Using the unnamed code with PBEsol, we calculated the product of resistivity and mean free path, bulk modulus and density of states near the Fermi level of 10 crystals of space group Pm-3m. Here are the numbers.

| crystal | resistivity × mean free path (×10⁻¹⁶ Ω m²) | bulk modulus (GPa) | DOS within 0.2 eV of the Fermi level (states/eV per atom) |
|---|---|---|---|
| La3InO | 17.232 | 73 | 0.6 |
| Ti4O | 10.127 | 163 | 0.8 |
| Sc3GaO | 13.966 | 114 | 0.6 |
| La3AlN | 17.800 | 71 | 0.5 |
| Sc3InO | 14.508 | 108 | 0.6 |
| Sr3GaO | 20.862 | 42 | 1.0 |
| Sc3AgN | 11.075 | 115 | 1.5 |
| Ca3GaO | 15.310 | 55 | 0.7 |
| La3ScO | 12.974 | 62 | 0.9 |
| Y3MgO | 17.808 | 74 | 0.7 |

There is a tendency for a larger product of resistivity and mean free path to come with a lower bulk modulus, with some exceptions. For Y3MgO against Ca3GaO it works the other way: the larger product of resistivity and mean free path belongs to Y3MgO (17.808 ×10⁻¹⁶ Ω m² against 15.310 ×10⁻¹⁶ Ω m²), but the bulk modulus of Y3MgO is higher (74 GPa against 55 GPa).